Computed minimum direct gaps of crystals that contain iodine

The following minimum direct gaps of 16 crystals that contain iodine were calculated with GPAW 26.7.0 at the LDA level. The crystal structures were relaxed beforehand with PBE+D3(BJ). Values of mean atomic mass come from the chemical formula rather than from the calculations.

```
crystal             minimum direct gap (eV)  mean atomic mass (u)
AlIO (Pmmn)                            2.05                 56.63
MgZnI4 (P2/m)                          2.23                 99.55
BiI3 (C2/m)                            2.18                147.42
BiSbSe2I2 (Pmc2_1)                     1.29                123.75
CdI2 (P3m1)                            2.16                122.07
Sb4S4I3Br (Pm)                         1.36                 89.66
Be2PI (R3m)                            2.72                 43.97
PbI2 (P6_3mc)                          2.03                153.67
CdPbI4 (P2/m)                          2.49                137.87
Ca4BiI5 (I4/mmm)                       1.60                100.38
BiI3 (P-31m)                           2.06                147.42
ZrI4 (P2/c)                            1.72                119.76
LiInI2Br2 (P2/m)                       1.48                 89.23
PbI2 (CdI2 type)                       2.00                153.67
CdI2 (CdI2 type)                       2.34                122.07
BeI2 (Ibam)                            4.17                 87.60
```

The minimum direct gap ranges from 1.29 eV for BiSbSe2I2 to 4.17 eV for BeI2. The table gives no sign of a systematic relation between minimum direct gap and mean atomic mass. Similar minimum direct gaps (2.05 eV for AlIO, 2.03 eV for PbI2 (P6_3mc)) come here with clearly different mean atomic masses, 56.63 u and 153.67 u.